### Calculated band gap and effective hole mass of crystals that contain germanium

Calculations with rSCAN in GPAW 26.7.0 provide the band gap and effective hole mass of the 11 crystals that contain germanium gathered in the table below. It should be said that the structures were not relaxed in these calculations but had been relaxed beforehand with rev-vdW-DF2.

\begin{tabular}{lrr}
\hline
crystal & band gap (eV) & hole mass (mₑ) \\
\hline
Ge2PBr (Pmn2\_1) & 1.28 & 0.429 \\
Ge4TeSeS2 (Pm) & 0.74 & 0.517 \\
ScGe2SbSe5 (P3m1) & 0.69 & 0.459 \\
Ge4Te2SeS (Pm) & 0.41 & 0.203 \\
Ge3I4Br2 (P-3m1) & 1.39 & 1.375 \\
Ge2BiSbTe5 (P3m1) & 0.40 & 0.054 \\
Ge3Cl8 (P2\_1/c) & 1.82 & 1.414 \\
GeO (Pnma) & 1.61 & 0.507 \\
Ge4TeSe2S (Pm) & 0.73 & 0.451 \\
Sc2Ge2Te5 (P-3m1) & 0.72 & 0.442 \\
Ge6Sn2Se5S3 (Pm) & 0.93 & 0.342 \\
\hline
\end{tabular}

The largest effective hole mass in the table belongs to Ge3Cl8 and the smallest to Ge2BiSbTe5, the two values being 1.414 mₑ and 0.054 mₑ. A tendency can be seen between the two properties, in that a larger band gap usually comes with a larger effective hole mass. A departure from this tendency is seen for Ge6Sn2Se5S3 and ScGe2SbSe5. Of the two, Ge6Sn2Se5S3 has the larger band gap, 0.93 eV compared with 0.69 eV, whereas its effective hole mass, 0.342 mₑ, is smaller than the 0.459 mₑ of ScGe2SbSe5.